## Crystals that contain boron and their calculated density and mean nearest-neighbour distance

The table below gives the density and mean nearest-neighbour distance of 11 crystals that contain boron, as calculated with rSCAN in VASP 6.6.1. The mean atomic mass given in the table is determined by the composition alone and does not derive from the calculations.

| crystal | structure | mean atomic mass (u) | density (g/cm³) | mean nearest-neighbour distance (Å) |
|---|---|---|---|---|
| MgB2C2 | P-3m1 | 14.0 | 3.175 | 1.7807 |
| BNO4 | I-4 | 14.8 | 3.077 | 1.3928 |
| YB12 | Fm-3m | 16.8 | 3.475 | 1.7972 |
| ZrB12 | Fm-3m | 17.0 | 3.653 | 1.7592 |
| BP | zinc blende | 20.9 | 2.994 | 1.9598 |
| BAs | wurtzite | 42.9 | 5.205 | 2.0660 |
| TaVB4 | Immm | 45.9 | 8.928 | 1.9547 |
| LaNi2B2C | I4/mmm | 48.3 | 6.929 | 1.8930 |
| In3BN4 | P-43m | 51.4 | 6.845 | 1.8345 |
| In3BP4 | P-43m | 59.9 | 4.636 | 2.2422 |
| B2BiAs | P-4m2 | 76.4 | 7.470 | 2.1820 |

Crystals with a higher mean atomic mass tend, on the whole, to have a larger mean nearest-neighbour distance as well. Compare In3BN4 and BP: the mean atomic mass is higher for In3BN4 (51.4 u against 20.9 u), whereas the mean nearest-neighbour distance of In3BN4 is smaller (1.8345 Å against 1.9598 Å). This does not follow the tendency. The values of mean nearest-neighbour distance lie between 1.3928 Å, found for BNO4, and 2.2422 Å, found for In3BP4.